Below are bulk modulus, shear modulus, mean nearest-neighbour distance and formation energy of 9 crystals of space group P2_1/m. All values were calculated with PET-OMat-S using UPET 0.3.1.

| crystal | bulk modulus (GPa) | shear modulus (GPa) | mean nearest-neighbour distance (Å) | formation energy (eV/atom) |
|---|---|---|---|---|
| Sc2AlN3 | 206 | 139.1 | 2.15 | -1.658 |
| TiNbCo2Si2 | 190 | 100.6 | 2.39 | -0.767 |
| ZrHfSi2 | 144 | 88.8 | 2.60 | -0.878 |
| Ti2NiIrSi2 | 185 | 88.2 | 2.43 | -0.903 |
| ZrHfNiP | 156 | 87.8 | 2.49 | -0.990 |
| Co2NiPd | 183 | 83.2 | 2.48 | 0.034 |
| AlCo2Ni | 160 | 77.6 | 2.44 | -0.212 |
| Ti2Ni2PtSi | 170 | 47.0 | 2.43 | -0.686 |
| K6InAs3 | 12 | 4.4 | 3.09 | -0.409 |

As a rule, the entries with higher bulk moduli show smaller mean nearest-neighbour distances. The trend breaks for Co2NiPd and AlCo2Ni. Although the bulk modulus of Co2NiPd is higher, at 183 GPa against 160 GPa, its mean nearest-neighbour distance of 2.48 Å is larger than the 2.44 Å of AlCo2Ni. Of all entries, K6InAs3 reaches the largest mean nearest-neighbour distance (3.09 Å), while Sc2AlN3 has the smallest (2.15 Å).